For this exercise we computed the band gap, effective electron mass, volume per atom and density of 10 crystals that contain silicon with PBE+D3, using SIESTA, and collected the results in the following table.

```
crystal             band gap (eV)  electron mass (mₑ)  volume per atom (Å³)  density (g/cm³)
Li4Cd2SiGeO8 (C2)           2.596               0.440                  12.3            4.059
SiC (R3m)                   1.849               0.519                  10.5            3.160
Si3N4 (P6_3/m)              4.077               0.494                  10.6            3.133
Mg2SiSnP4 (I-4)             1.631               0.476                  23.1            2.866
SiSnPb2O6 (R-3)             1.047               0.457                  12.1            9.007
MgZnSi2O6 (R3)              4.499               0.359                   9.1            4.399
ZnCdSiO4 (Imma)             1.499               0.271                  11.0            5.817
Si2SnS3O3 (P1)              1.695               0.516                  19.0            3.097
Na2ZnSiO4 (C222_1)          3.288               0.414                  12.7            3.315
Li2CdSiO4 (C222_1)          2.897               0.472                  11.9            3.816
```

On the whole, the effective electron mass falls as the density rises: where the density is higher, the effective electron mass is usually smaller. You can see an exception in SiC and Mg2SiSnP4: SiC has the higher density of the two, 3.160 g/cm³ compared with 2.866 g/cm³, and still its effective electron mass (0.519 mₑ) is larger than that of Mg2SiSnP4 (0.476 mₑ). The effective electron mass is largest for SiC, at 0.519 mₑ, and smallest for ZnCdSiO4, at 0.271 mₑ. The 3 crystals that contain zinc have a mean effective electron mass of 0.348 mₑ, while the others average 0.482 mₑ.